This table gives the elastic constant C33, Young's modulus and density for 11 crystals of four elements. The values come from calculations with PET-OMAD-S, done in UPET.

```
crystal               C33 (GPa)  Young's modulus (GPa)  density (g/cm³)
GaIn3As2P2 (P-4m2)           87                  76.03            5.119
Zr3Hf2TiN6 (P3m1)           373                 356.44            9.382
HfV2CN2 (P3m1)              459                 402.60            9.229
Cs2InAuBr6 (P4/mmm)          46                  32.87            5.379
MgCd3Te2S2 (R3m)             77                  39.38            4.905
Ti2Al2RhRu3 (P4/mmm)        344                 260.88            8.414
TiTa2Nb2N5 (I4/mmm)         591                 364.16           10.761
CsCaIBr2 (P4/mmm)            41                  25.39            3.933
TiVMoN3 (P3m1)              439                 339.42            7.142
TaNb2WP4 (R3m)              271                 152.34            8.816
Zr2HfNb2N5 (R3m)            382                 354.84            9.165
```

Most crystals with a higher density also have a higher Young's modulus. The rule is not strict. Compare TaNb2WP4 with TiVMoN3. The density is higher for TaNb2WP4 (8.816 g/cm³) than for TiVMoN3 (7.142 g/cm³). Still, the Young's modulus of TaNb2WP4 is lower, at 152.34 GPa against 339.42 GPa. Among the crystals, 5 contain nitrogen. Their mean density is 9.136 g/cm³, against 6.094 g/cm³ for the rest. The density ranges from 3.933 g/cm³ for CsCaIBr2 to 10.761 g/cm³ for TiTa2Nb2N5.